**Calculated maximum shift of a host atom, gap between filled and empty levels and outward shift of the neighbours of tellurium vacancies**

The table lists the maximum shift of a host atom, gap between filled and empty levels and outward shift of the neighbours of 19 tellurium vacancies, as calculated with r2SCAN in VASP 6.6.1.

<table>
<tr><th>crystal</th><th>crystal structure</th><th>defect</th><th>max. shift of a host atom (Å)</th><th>gap between filled and empty levels (eV)</th><th>mean outward shift of neighbours (Å)</th></tr>
<tr><td>As2Te3</td><td>–</td><td>Te vacancy (site 2 of 2), sheet, cell of 29 atoms</td><td>1.20</td><td>1.26</td><td>-0.350</td></tr>
<tr><td>Zn4Te2SeS</td><td>P3m1</td><td>Te vacancy (site 2 of 2), cell of 31 atoms</td><td>1.09</td><td>1.18</td><td>-0.108</td></tr>
<tr><td>Li2ZrTeO6</td><td>R3</td><td>Te vacancy, cell of 39 atoms</td><td>0.52</td><td>1.13</td><td>0.257</td></tr>
<tr><td>Cd2PbTe2Se</td><td>Cm</td><td>Te vacancy (site 4 of 4), cell of 35 atoms</td><td>0.97</td><td>1.06</td><td>-0.687</td></tr>
<tr><td>Cd2HgTe3</td><td>I-4m2</td><td>Te vacancy (next to 2 Cd and 2 Hg), cell of 29 atoms</td><td>2.37</td><td>1.03</td><td>-0.237</td></tr>
<tr><td>MgHgTe2</td><td>R3m</td><td>Te vacancy (next to 1 Hg and 3 Mg), cell of 27 atoms</td><td>1.94</td><td>0.92</td><td>-0.187</td></tr>
<tr><td>Na2Li2TeSe</td><td>R3m</td><td>Te vacancy, cell of 23 atoms</td><td>0.52</td><td>0.88</td><td>-0.061</td></tr>
<tr><td>Cd5Te4Se</td><td>R3m</td><td>Te vacancy (site 3 of 4), cell of 29 atoms</td><td>0.86</td><td>0.86</td><td>-0.419</td></tr>
<tr><td>Zn5HgTe6</td><td>P3m1</td><td>Te vacancy (site 4 of 6), cell of 35 atoms</td><td>0.78</td><td>0.82</td><td>-0.470</td></tr>
<tr><td>SrGa2Te4</td><td>Cccm</td><td>Te vacancy (site 1 of 2), cell of 27 atoms</td><td>0.86</td><td>0.74</td><td>0.048</td></tr>
<tr><td>GeSb2Te2Se2</td><td>–</td><td>Te vacancy (3-fold site), sheet, cell of 27 atoms</td><td>0.40</td><td>0.64</td><td>-0.162</td></tr>
<tr><td>GeTe</td><td>R3m</td><td>Te vacancy, cell of 31 atoms</td><td>0.81</td><td>0.43</td><td>-0.254</td></tr>
<tr><td>GeSb2Te4</td><td>–</td><td>Te vacancy (next to 3 Ge and 3 Sb), sheet, cell of 27 atoms</td><td>0.47</td><td>0.42</td><td>-0.085</td></tr>
<tr><td>Sn3Te2S</td><td>P-3m1</td><td>Te vacancy, cell of 23 atoms</td><td>0.55</td><td>0.30</td><td>-0.185</td></tr>
<tr><td>BiSbTe3</td><td>–</td><td>Te vacancy (next to 4 Bi and 2 Sb), sheet, cell of 19 atoms</td><td>0.23</td><td>0.16</td><td>-0.143</td></tr>
<tr><td>SnPbTeS</td><td>R3m</td><td>Te vacancy, cell of 27 atoms</td><td>0.73</td><td>0.00</td><td>-0.177</td></tr>
<tr><td>Mg5Te3Se2</td><td>C2/m</td><td>Te vacancy (site 2 of 2), cell of 39 atoms</td><td>0.14</td><td>0.00</td><td>-0.008</td></tr>
<tr><td>PdPtTe4</td><td>P2_1/c</td><td>Te vacancy (next to 2 Pd, 1 Pt and 1 Te), cell of 23 atoms</td><td>0.19</td><td>0.00</td><td>0.037</td></tr>
<tr><td>Cu3TeS3Cl</td><td>R3m</td><td>Te vacancy, cell of 31 atoms</td><td>0.54</td><td>0.00</td><td>-0.207</td></tr>
</table>

Crystals with a larger maximum shift of a host atom tend to have a larger gap between filled and empty levels as well. One exception concerns the Te vacancy in SrGa2Te4 and the Te vacancy in Li2ZrTeO6. The maximum shift of a host atom is larger for the Te vacancy in SrGa2Te4 (0.86 Å) than for the Te vacancy in Li2ZrTeO6 (0.52 Å), while the gap between filled and empty levels of the Te vacancy in SrGa2Te4, at 0.74 eV, is smaller than that of the Te vacancy in Li2ZrTeO6, at 1.13 eV. A further exception is the Te vacancy in SnPbTeS. Its maximum shift of a host atom of 0.73 Å is larger than the 0.40 Å of the Te vacancy in GeSb2Te2Se2, yet its gap between filled and empty levels, 0.00 eV, is smaller than that of the Te vacancy in GeSb2Te2Se2 (0.64 eV). Among these crystals, the maximum shift of a host atom of the Te vacancy in Cd2HgTe3 is the largest, at 2.37 Å. That of the Te vacancy in Mg5Te3Se2 is the smallest, at 0.14 Å.